### On the minimum optical phonon frequency, density of states near the Fermi level and maximum zone-centre phonon frequency without LO shift of crystals of two elements

Calculations with PBE+D3(BJ) in CP2K gave the minimum optical phonon frequency, density of states near the Fermi level and maximum zone-centre phonon frequency without LO shift of 7 crystals of two elements, which are collected in the table below.

| crystal | min. optical phonon at Γ (cm⁻¹) | DOS within 0.2 eV of the Fermi level (states/eV per atom) | max. phonon at Γ, no LO shift (cm⁻¹) |
|---|---|---|---|
| In2Se (I4/mmm) | 70.83 | 0.17 | 97.85 |
| LaBi2 (Cmmm) | 29.53 | 0.53 | 126.39 |
| CuSn4 (Ccce) | −62.33 | 0.44 | 153.30 |
| Ag2Hg (P6/mmm) | −54.33 | 0.32 | 157.24 |
| LiCd2 (P6/mmm) | −32.72 | 0.28 | 218.33 |
| LiAl (Fd-3m) | 295.44 | 0.16 | 396.43 |
| Ge3C (P3m1) | 49.72 | 0.09 | 637.16 |

The density of states near the Fermi level ranged from 0.09 states/eV per atom for Ge3C to 0.53 states/eV per atom for LaBi2. The table showed a tendency for the density of states near the Fermi level to be lower in crystals where the minimum optical phonon frequency was higher. This tendency did not hold for LaBi2 and Ag2Hg. Although LaBi2 had the higher minimum optical phonon frequency (29.53 cm⁻¹ against −54.33 cm⁻¹), its density of states near the Fermi level of 0.53 states/eV per atom was higher than the 0.32 states/eV per atom of Ag2Hg. The phonon frequencies were listed in the table with imaginary modes given as negative numbers. Any such mode showed that the structure was not stable in this form.